## Films that contain selenium compared by electron affinity and minimum direct gap

The table below lists the electron affinity and minimum direct gap of 6 films that contain selenium, all calculated with PBE+D3 in GPAW. Structural relaxation was done beforehand, with PBE.

```
crystal         crystal structure   film  electron affinity (eV)  minimum direct gap (eV)
CuAgGeSe3(010)                 Cm  8.2 Å                     4.5                      0.6
InCuSe2(100)               Pmn2_1  8.3 Å                     4.3                      0.4
Zn2SeS(10-10)              P6_3mc  6.8 Å                     4.1                      1.6
Zn2TeSe(11-20)               P3m1  8.4 Å                     3.7                      1.9
MgZnSe2(11-20)               P3m1  8.3 Å                     3.7                      2.4
BaSeS(010)                     Cc  4.9 Å                     3.6                      1.7
```

By and large, the larger the minimum direct gap, the smaller the electron affinity. MgZnSe2(11-20) and BaSeS(010) go against this tendency. MgZnSe2(11-20) has the larger minimum direct gap (2.4 eV against 1.7 eV), yet its electron affinity is larger than that of BaSeS(010): 3.7 eV compared with 3.6 eV. Looking at electron affinity alone, CuAgGeSe3(010) leads with 4.5 eV, and BaSeS(010) trails with 3.6 eV.